### Mean nearest-neighbour distance, work function, surface energy and band gap across films with (100) faces that contain cadmium

We calculated mean nearest-neighbour distance, work function, surface energy and band gap for 6 films with (100) faces that contain cadmium with PBEsol, using Quantum ESPRESSO. The table gives the results.

\begin{tabular}{lrrrrrr}
\hline
crystal & crystal structure & film & mean nearest-neighbour distance (Å) & work function (eV) & surface energy (J/m²) & band gap (eV) \\
\hline
TiCd(100) & P4/nmm & 4.3 Å & 2.71 & 3.89 & 1.6 & 0.000 \\
Cd3Os4Si3(100) & C2/m & 7.0 Å & 2.51 & 3.92 & 1.5 & 0.000 \\
MgSc2V2Cd(100) & Cmmm & 5.7 Å & 2.67 & 3.32 & 1.4 & 0.000 \\
CdAg3(100) & Pnnm & 10.0 Å & 2.85 & 4.48 & 1.0 & 0.000 \\
CdCoAs(100) & P4/nmm & 10.0 Å & 2.43 & 4.49 & 0.8 & 0.000 \\
Cd(100) & I4/mmm & 13.4 Å & 2.90 & 3.95 & 0.6 & 0.000 \\
\hline
\end{tabular}

A larger work function generally goes with a lower surface energy in this set. One exception is TiCd(100) compared with MgSc2V2Cd(100): its work function is larger (3.89 eV against 3.32 eV), but its surface energy is higher (1.6 J/m² against 1.4 J/m²). For Cd3Os4Si3(100) and Cd(100), the work function is nearly equal (3.92 eV, 3.95 eV), whereas the surface energy is clearly not (1.5 J/m², 0.6 J/m²).